**Values of surface energy and mean nearest-neighbour distance for films that contain magnesium**

The table lists the surface energy and mean nearest-neighbour distance of 9 films that contain magnesium, calculated with rigid-ion Morse in LAMMPS 22 Jul 2025.

| crystal | crystal structure | film | surface energy (J/m²) | mean nearest-neighbour distance (Å) |
|---|---|---|---|---|
| SrMgO2(001) | Pnma | 5.4 Å | 1.07 | 2.06 |
| MgTiO3(0001) | R-3 | 18.5 Å | 1.09 | 1.93 |
| MgO(10-10) | wurtzite | 8.6 Å | 1.22 | 1.95 |
| MgZn3O4(010) | Cm | 4.9 Å | 1.27 | 1.93 |
| Mg5ZnO6(10-10) | P31m | 5.0 Å | 1.28 | 1.95 |
| MgSiO3(001) | C2/c | 9.8 Å | 1.55 | 1.66 |
| Mg4ZnO5(110) | I4/m | 14.2 Å | 1.64 | 2.06 |
| MgSnO3(11-20) | R-3 | 10.7 Å | 1.93 | 1.99 |
| Mg2ZnO3(11-20) | P-3m1 | 4.5 Å | 2.03 | 2.05 |

No crystal in the table exceeds Mg2ZnO3(11-20) in surface energy (2.03 J/m²), and none falls below SrMgO2(001) (1.07 J/m²). Within this set, the surface energy gives no useful indication of the mean nearest-neighbour distance.